The table below lists the maximum shift of a host atom and defect formation energy of 11 titanium vacancies, all calculated with LDA in the unnamed code.

| crystal | crystal structure | defect | max. shift of a host atom (Å) | defect formation energy (eV) |
|---|---|---|---|---|
| Ba2ZrTiO6 | P4mm | Ti vacancy, cell of 39 atoms | 0.29 | 16.6 |
| Zr2HfTiO8 | I-4 | Ti vacancy, cell of 47 atoms | 0.29 | 16.2 |
| BaTiO3 | Amm2 | Ti vacancy, +2.4% biaxial strain in the (001) plane, cell of 29 atoms | 0.29 | 15.0 |
| Ti2NbVO8 | Cmm2 | Ti vacancy (site 1 of 2), cell of 23 atoms | 0.26 | 6.2 |
| Ti2NbWO8 | Pm | Ti vacancy (site 1 of 2), cell of 23 atoms | 0.25 | 6.0 |
| Ti4VCrC4 | C2/m | Ti vacancy (site 1 of 2), cell of 29 atoms | 0.07 | 4.5 |
| TiSnS4 | I-4 | Ti vacancy, cell of 29 atoms | 0.92 | 4.1 |
| Ti2NbN3 | C2/m | Ti vacancy (site 1 of 2), cell of 23 atoms | 0.11 | 3.7 |
| TiGe2 | Fddd | Ti vacancy, cell of 35 atoms | 0.12 | 3.4 |
| Ti2InN | P6_3/mmc | Ti vacancy, cell of 31 atoms | 0.09 | 3.2 |
| TiTaAl2 | C2/m | Ti vacancy (next to 8 Al, 2 Ta and 2 Ti), cell of 35 atoms | 0.04 | 2.3 |

Of all entries, the Ti vacancy in TiSnS4 has the largest maximum shift of a host atom at 0.92 Å, and the Ti vacancy in TiTaAl2 has the smallest maximum shift of a host atom at 0.04 Å. A higher defect formation energy mostly comes with a larger maximum shift of a host atom in this table, though not in every case. Exceptions exist. For the Ti vacancy in Ti2NbVO8, the defect formation energy is 6.2 eV and the maximum shift of a host atom 0.26 Å, for the Ti vacancy in TiSnS4 they are 4.1 eV and 0.92 Å, so the defect formation energy of the Ti vacancy in Ti2NbVO8 is higher while its maximum shift of a host atom is smaller. The defects here carry no charge. Energies are given for atoms exchanged with the pure elements.